We ran PBEsol calculations in VASP 6.6.1 for 12 crystals with the fluorite structure. The table gives the resulting product of resistivity and mean free path, density, lattice parameter a and Drude plasma energy for each of them.

```
crystal  resistivity × mean free path (×10⁻¹⁶ Ω m²)  density (g/cm³)   a (Å)  Drude plasma energy (eV)
AuSn2                                           8.7              9.7  6.6778                       7.8
AuGe2                                           8.0              9.5  6.1990                       7.7
LuN2                                            4.9              9.0  5.3035                       7.1
CoW2                                            5.7             15.3  5.7020                       6.8
TiSi2                                           7.7              3.4  5.8729                       5.2
NiPt2                                           8.2             16.3  5.6773                       4.2
LuBr2                                          14.5              7.1  6.7850                       3.9
HfCl2                                          12.3              7.2  6.1254                       3.1
TiH2                                           10.7              4.0  4.3760                       2.9
ScI2                                           16.1              5.3  7.2267                       2.5
ScCl2                                          12.0              3.1  6.2663                       2.5
ScBr2                                          13.7              4.6  6.6697                       2.5
```

On the whole, a higher density tends to come with a higher Drude plasma energy. An exception: NiPt2 has a density of 16.3 g/cm³ and AuGe2 one of 9.5 g/cm³, so the density of NiPt2 is higher. Even so, the Drude plasma energy of NiPt2 (4.2 eV) is lower than that of AuGe2 (7.7 eV). Likewise, HfCl2 does not follow the tendency when set beside TiSi2. Its density (7.2 g/cm³) is higher than that of TiSi2 (3.4 g/cm³), while its Drude plasma energy (3.1 eV) is lower than that of TiSi2 (5.2 eV). NiPt2 has the highest density of all entries (16.3 g/cm³), while ScCl2 has the lowest (3.1 g/cm³).